Calculated band gaps (method PBE0, code PySCF) are tabulated for 13 crystals of space group P3m1. Before these calculations, all structures were relaxed with PBEsol. No calculation is involved in the mean atomic mass. It is fixed by the formula.

```
crystal   band gap (eV)  mean atomic mass (u)
ScInN2            3.114                  46.9
ZnGeN2            1.049                  41.5
LiAlS2            3.256                  24.5
ZnHgTeS           1.072                 106.4
ZnCdSe2           2.200                  83.9
ZnCdHgS3          2.032                  79.1
ScAlN2            5.318                  25.0
GaB2PN2           2.442                  25.1
Ca2PI             3.820                  59.5
ScBN2             3.889                  20.9
Ga2BiAs           0.000                 105.8
ZnSiN2            2.927                  30.4
ScGaN2            4.104                  35.7
```

In the table, Ga2BiAs has the smallest band gap, 0.000 eV, and ScAlN2 the largest, 5.318 eV. Where the mean atomic mass is higher, the band gap is usually smaller.

The trend does not hold for Ca2PI compared with GaB2PN2. With a mean atomic mass of 59.5 u against 25.1 u, Ca2PI still has the larger band gap, 3.820 eV against 2.442 eV. With almost equal mean atomic masses, 25.0 u and 25.1 u, ScAlN2 and GaB2PN2 still differ clearly in band gap: 5.318 eV against 2.442 eV. Of the entries, 4 contain scandium. Their mean band gap is 4.106 eV, compared with 2.089 eV for the remainder. Replacing one element by the next one down its group does not shift the band gap consistently: ScBN2 3.889 eV, ScAlN2 5.318 eV, ScGaN2 4.104 eV, ScInN2 3.114 eV.